Point defects in crystals that contain niobium: density of states near the Fermi level, change in volume per atom and distance to the site's neighbours

The density of states near the Fermi level, change in volume per atom and distance to the site's neighbours of 9 point defects in crystals that contain niobium follow. They were calculated with VASP, using r2SCAN.

```
crystal	crystal structure	defect	DOS within 0.4 eV of the Fermi level (states/eV per atom)	change in volume (%)	mean distance to neighbours (Å)
NbRh3	Cu3Au type	8.33% Pd	0.6	0.46	2.754
NbSi2	P6_422	5.56% As	0.3	0.56	2.883
Ta7Nb	Im-3m	Sc-doped, cell of 32 atoms	1.3	0.56	2.929
Ti2TaNbSi4	Pmmm	Al-doped, cell of 32 atoms	0.5	0.59	2.773
Nb2AlMo2C3	P6_3/mmc	25% Cd	0.4	1.05	3.084
Nb3VN4	P-6m2	25% C	0.3	1.22	2.177
NbMoAs2	P-3m1	Sn-doped, cell of 32 atoms	0.5	1.42	2.747
TiNbAlC	P-3m1	25% Zr	0.3	2.28	2.258
NbH2	fluorite	C-doped, cell of 24 atoms	0.4	4.59	1.990
```

- As a rule, the change in volume per atom is smaller where the distance to the site's neighbours is larger. The rule is not strict.
- Not every pair fits. For Nb2AlMo2C3 with 25% Cd the distance to the site's neighbours is 3.084 Å and the change in volume per atom is 1.05 %. For NbRh3 with 8.33% Pd they are 2.754 Å and 0.46 %. The change in volume per atom of Nb2AlMo2C3 with 25% Cd is larger, although its distance to the site's neighbours is larger.
- The change in volume per atom ranges from 0.46 % for NbRh3 with 8.33% Pd to 4.59 % for C-doped NbH2.